Table of calculated densities of states near the Fermi level: crystals that contain silicon

The following table gives the densities of states near the Fermi level of 11 crystals that contain silicon, as calculated in Elk with WC. Before these calculations, the structures were relaxed with r2SCAN. The mean atomic mass in the table is not a result of the calculations. It follows directly from the formula.

| crystal | structure | DOS within 0.2 eV of the Fermi level (states/eV per atom) | mean atomic mass (u) |
|---|---|---|---|
| TiMoSi4 | P4/mmm | 0.34 | 42.69 |
| WSiC2 | P-4m2 | 0.67 | 58.99 |
| ZrSi | Cmcm | 0.29 | 59.65 |
| ZrSi | Cmmm | 0.48 | 59.65 |
| CoPtSi4 | P4/mmm | 0.21 | 61.06 |
| YRh2Si2 | I4/mmm | 0.45 | 70.18 |
| TiTaSi2 | Pmm2 | 0.41 | 71.25 |
| Ba3Al2Si2 | Immm | 0.50 | 74.59 |
| WSi2 | fluorite | 0.73 | 80.00 |
| CoNiPt2Si2 | R3m | 0.33 | 93.99 |
| HfSi | Cmmm | 0.47 | 103.29 |

In this table, the mean atomic mass and the density of states near the Fermi level show no clear relation to each other. At the upper end of the density of states near the Fermi level values is WSi2, with 0.73 states/eV per atom. At the lower end is CoPtSi4, with 0.21 states/eV per atom.